The table lists the maximum atomic spin moment, defect formation energy and maximum gap near the Fermi level of 7 point defects in crystals that contain oxygen. All values come from calculations with PBEsol in SIESTA 5.4.2.

```
crystal   crystal structure                                                                 defect  max. spin moment of an atom (μB)  defect formation energy (eV)  max. gap near the Fermi level (eV)
HfSnO4                   Cm                             Sn vacancy (site 2 of 2), cell of 35 atoms                              0.95                        11.274                                1.47
HfSiO4               I4_1/a                                           Si vacancy, cell of 23 atoms                              0.72                        13.869                                4.03
Ta3NbO10               Amm2                                      Nb interstitial, cell of 29 atoms                              0.60                         2.530                                2.01
TiO2                 P6_422                                           Ti vacancy, cell of 26 atoms                              0.44                         4.933                                2.17
LaYAl2O6                R32                                            Y vacancy, cell of 39 atoms                              0.28                        12.518                                4.53
Y2TaNbO8                 P2                              Y vacancy (site 2 of 2), cell of 23 atoms                              0.16                        13.867                                3.45
Li2O                   R-3m  Li vacancy, +1.6% biaxial strain in the (111) plane, cell of 23 atoms                              0.14                         0.827                                4.98
```

No crystal here exceeds the Sn vacancy in HfSnO4 in maximum atomic spin moment (0.95 μB), and none falls below the Li vacancy in Li2O (0.14 μB). Crystals with a larger maximum gap near the Fermi level tend to have a smaller maximum atomic spin moment, though not in every case. The Si vacancy in HfSiO4 runs against this trend. Its maximum gap near the Fermi level is larger than that of the Ti vacancy in TiO2 (4.03 eV against 2.17 eV), yet its maximum atomic spin moment is larger (0.72 μB against 0.44 μB). These energies describe neutral defects. The pure elements serve as the source and sink for exchanged atoms.